rev-vdW-DF2 calculations in VASP supplied the band gaps of the 6 crystals of space group P6_3/mmc that contain oxygen in the following table. Before these calculations, all structures were relaxed with PBE. Mean atomic masses were obtained from the formulae rather than computed.

\begin{tabular}{lrr}
\hline
crystal & band gap (eV) & mean atomic mass (u) \\
\hline
AuPbO2 & 0.0 & 109.0 \\
BaReO3 & 0.0 & 74.3 \\
AlAuO2 & 0.6 & 64.0 \\
BaSnO3 & 2.4 & 60.8 \\
BaMnO3 & 0.2 & 48.1 \\
BaTiO3 & 1.7 & 46.6 \\
\hline
\end{tabular}

Sorting the table by band gap shows the mean atomic mass decreasing for the most part. The tendency fails for AlAuO2 relative to BaMnO3: the band gap is larger for AlAuO2 (0.6 eV, as against 0.2 eV), whereas the mean atomic mass is higher (64.0 u, as against 48.1 u).